GPAW 26.7.0 calculations with PBE0@PBE give the minimum direct gaps of the 9 crystals of space group P3m1 listed here. Before these calculations, each structure was relaxed with rev-vdW-DF2. The column of mean atomic mass follows directly from each formula.

| crystal | minimum direct gap (eV) | mean atomic mass (u) |
|---|---|---|
| CdPb2I6 | 3.496 | 143.1 |
| W2TeSe3 | 2.389 | 122.0 |
| SnPb2I6 | 3.262 | 143.8 |
| Mo2Te3Se | 2.032 | 108.9 |
| AlInTeSe | 1.724 | 87.1 |
| CdPb2Br6 | 3.849 | 111.8 |
| CdPb2Cl6 | 4.520 | 82.2 |
| Mo4Te7Se | 1.810 | 113.0 |
| CdIBr | 3.803 | 106.4 |

Among these crystals, CdPb2Cl6 shows the largest minimum direct gap and AlInTeSe the smallest, with 4.520 eV and 1.724 eV. Here the minimum direct gap does not follow the mean atomic mass in any evident way.